The following 8 point defects in crystals that contain oxygen were calculated with HSE06, using VASP. For each crystal the table shows the gap between filled and empty levels and maximum atomic spin moment. We took the structures as relaxed with r2SCAN and did not relax them again.

```
crystal	crystal structure	defect	gap between filled and empty levels (eV)	max. spin moment of an atom (μB)
SiO2	rutile	25% Na	0.000	0.699
HfSiO4	I4_1/amd	16.7% Na	0.000	0.439
LaAlO3	R-3c	25% Ni	0.000	1.166
SnPb3O6	R-3	16.7% In	0.318	0.117
SnO2	rutile	25% Na	0.396	0.718
CaO	rock salt	3.7% Ge	0.714	0.726
TaVO5	Pnma	O vacancy (site 1 of 4), cell of 27 atoms	0.861	1.649
Na14Mn2O9	P-3	O vacancy (site 2 of 3), cell of 24 atoms	0.895	4.421
```

Crystals with a larger maximum atomic spin moment mostly have a larger gap between filled and empty levels as well, though this is a tendency and not a strict rule. The trend does not hold for SiO2 with 25% Na and SnPb3O6 with 16.7% In. The maximum atomic spin moment is 0.699 μB for SiO2 with 25% Na and 0.117 μB for SnPb3O6 with 16.7% In, while the gap between filled and empty levels is 0.000 eV and 0.318 eV respectively, so the gap between filled and empty levels of SiO2 with 25% Na is smaller.